## Ionisation energy, band gap and electron affinity for a set of films that contain aluminium

The ionisation energy, band gap and electron affinity given here for 12 films that contain aluminium were calculated, with PBE+D4 as the method and CP2K 2026.2 as the code. The geometries used here come from an earlier relaxation with PBE.

| crystal | crystal structure | film | ionisation energy (eV) | band gap (eV) | electron affinity (eV) |
|---|---|---|---|---|---|
| Al2O3(10-11) | R-3c | 6.0 Å | 8.11 | 4.77 | 3.34 |
| AlN(110) | rock salt | 12.9 Å | 4.68 | 1.21 | 3.47 |
| AlAs(110) | zinc blende | 4.1 Å | 5.77 | 1.98 | 3.78 |
| AlGa3SbAs3(11-20) | P3m1 | 10.3 Å | 4.79 | 0.96 | 3.83 |
| Al9SbAs2N6(100) | – | 10 Å, Sb at the surface | 5.18 | 1.32 | 3.86 |
| Al9As2PN6(100) | – | 10 Å, P at the surface | 5.27 | 1.30 | 3.97 |
| AlGa2As3(11-20) | P3m1 | 10.2 Å | 4.92 | 0.86 | 4.06 |
| Al2InAs2P(100) | Imm2 | 8.2 Å | 5.39 | 1.27 | 4.12 |
| AlGaPN(11-20) | R3m | 3.5 Å | 4.87 | 0.74 | 4.13 |
| Al4SbAsP2(010) | Cm | 8.1 Å | 5.45 | 1.15 | 4.30 |
| AlIn2N3(100) | Cmc2_1 | 15.4 Å | 5.20 | 0.80 | 4.40 |
| AlGaO3(001) | C2/m | 16.8 Å | 7.15 | 1.40 | 5.75 |

As a rule, the band gap tends to be larger where the ionisation energy is higher. Compare Al4SbAsP2(010) and Al9SbAs2N6(100): Al4SbAsP2(010) has a higher ionisation energy, 5.45 eV against 5.18 eV, and still its band gap of 1.15 eV is smaller than the 1.32 eV of Al9SbAs2N6(100).

AlIn2N3(100) and AlN(110) are another exception. AlIn2N3(100) has the higher ionisation energy (5.20 eV against 4.68 eV), yet its band gap is smaller than that of AlN(110) (0.80 eV against 1.21 eV). Al2O3(10-11) has the largest band gap in the table, 4.77 eV, and AlGaPN(11-20) the smallest, 0.74 eV.